Crystals of space group P-6m2 compared by elastic constant C11, elastic constant C13 and density of states near the Fermi level

For 14 crystals of space group P-6m2, the following table gives the elastic constant C11, elastic constant C13 and density of states near the Fermi level as calculated with r2SCAN in the unnamed code.

| crystal | C11 (GPa) | C13 (GPa) | DOS within 0.2 eV of the Fermi level (states/eV per atom) |
|---|---|---|---|
| RhRu3 | 577.85 | 179 | 0.81 |
| Ta4NbC5 | 528.29 | 135 | 0.77 |
| HfNbC2 | 440.55 | 101 | 0.57 |
| VW2N3 | 680.83 | 228 | 0.47 |
| TiAl2Ag | 191.10 | 68 | 0.43 |
| TiAl2Cu | 194.82 | 74 | 0.42 |
| HfTi2NbN4 | 560.70 | 139 | 0.41 |
| NbAlMoC | 342.61 | 142 | 0.40 |
| HfNb2WN4 | 599.30 | 178 | 0.36 |
| Zr2HfTaN4 | 548.04 | 148 | 0.35 |
| Cu3Ag3Sn2 | 134.11 | 83 | 0.25 |
| HfNb2VN4 | 580.77 | 156 | 0.23 |
| TaNb2P3 | 287.75 | 149 | 0.18 |
| Ta4NbN5 | 669.06 | 149 | 0.03 |

A higher elastic constant C13 mostly goes with a higher elastic constant C11 here, although the trend is not strict. Not all crystals follow this pattern. The elastic constant C13 is higher for TaNb2P3 (149 GPa) than for HfTi2NbN4 (139 GPa), whereas the elastic constant C11 of TaNb2P3 (287.75 GPa) is lower than that of HfTi2NbN4 (560.70 GPa). The elastic constant C13 ranges from 68 GPa for TiAl2Ag up to 228 GPa for VW2N3.